A survey of point defects in crystals that contain calcium by calculated defect formation energy, maximum atomic spin moment and gap between filled and empty levels

Listed below are 9 point defects in crystals that contain calcium, each with its defect formation energy, maximum atomic spin moment and gap between filled and empty levels as calculated with r2SCAN in VASP.

| crystal | crystal structure | defect | defect formation energy (eV) | max. spin moment of an atom (μB) | gap between filled and empty levels (eV) |
|---|---|---|---|---|---|
| CaFeSeO | Pnma | Fe vacancy, cell of 31 atoms | 1.0 | 3.75 | 0.26 |
| CaBr2 | P4_2/mnm | Ca vacancy, cell of 23 atoms | 2.1 | 0.18 | 0.00 |
| SrCaSi | Pnma | Sr vacancy, cell of 23 atoms | 2.9 | 0.17 | 0.00 |
| Ca2VO3 | C2/m | O vacancy (next to 3 Ca and 3 V), cell of 47 atoms | 6.4 | 2.54 | 1.44 |
| Ba3CaRu2O9 | P6_3/mmc | Ba vacancy (site 1 of 2), cell of 29 atoms | 8.2 | 1.23 | 0.00 |
| CaCl2O4 | – | Ca vacancy, sheet, cell of 27 atoms | 9.0 | 0.08 | 0.00 |
| CaLi2SiO4 | I-42m | Ca vacancy, cell of 31 atoms | 10.0 | 0.28 | 0.02 |
| CaSO4 | Cmcm | Ca vacancy, cell of 47 atoms | 12.2 | 0.16 | 0.00 |
| SrCa2F6 | I4/mmm | Sr vacancy, cell of 35 atoms | 14.9 | 0.19 | 0.03 |

Across the table, the maximum atomic spin moment is largest for the Fe vacancy in CaFeSeO (3.75 μB) and smallest for the Ca vacancy in CaCl2O4 (0.08 μB). Crystals with a larger gap between filled and empty levels mostly have a larger maximum atomic spin moment as well.

For the Sr vacancy in SrCa2F6, the gap between filled and empty levels of 0.03 eV exceeds the 0.00 eV of the Ba vacancy in Ba3CaRu2O9, yet its maximum atomic spin moment is smaller, 0.19 μB against 1.23 μB, contrary to the trend. Splitting the table, the 6 crystals that contain oxygen average 1.34 μB in maximum atomic spin moment, and the rest 0.18 μB. All defects considered here are neutral, with energies given for atoms exchanged with the pure elements.